## Table of mean nearest-neighbour distance and density for crystals of space group I422

The values in this table are calculated mean nearest-neighbour distance and density for 14 crystals of space group I422, obtained with PET-OMat-S as implemented in UPET.

| crystal | mean nearest-neighbour distance (Å) | density (g/cm³) |
|---|---|---|
| CuPt4Ir | 2.5753 | 18.421 |
| HgPtPb4 | 3.0753 | 12.393 |
| Hf4AlGe | 2.7927 | 11.373 |
| In4CuAu | 2.8845 | 9.130 |
| MnIn4Cu | 2.7924 | 7.905 |
| ZnAl4Pt | 2.6276 | 6.277 |
| Al4CuAu | 2.6381 | 6.242 |
| Ta2Se8I | 2.5477 | 5.955 |
| Nb2Se8I | 2.5380 | 4.975 |
| Al4CuRh | 2.5686 | 4.934 |
| ZnAl4Pd | 2.6262 | 4.761 |
| V2Se8I | 2.4884 | 4.749 |
| Al4CoCu | 2.4982 | 4.464 |
| ZnAl4Cu | 2.5746 | 4.215 |

The density and the mean nearest-neighbour distance tend to rise together: a higher density usually goes with a larger mean nearest-neighbour distance. Compare CuPt4Ir and MnIn4Cu: the density is 18.421 g/cm³ for CuPt4Ir and 7.905 g/cm³ for MnIn4Cu, while the mean nearest-neighbour distance is 2.5753 Å and 2.7924 Å. So the crystal with the higher density here has the smaller mean nearest-neighbour distance. Of all entries, CuPt4Ir has the highest density (18.421 g/cm³) and ZnAl4Cu the lowest (4.215 g/cm³).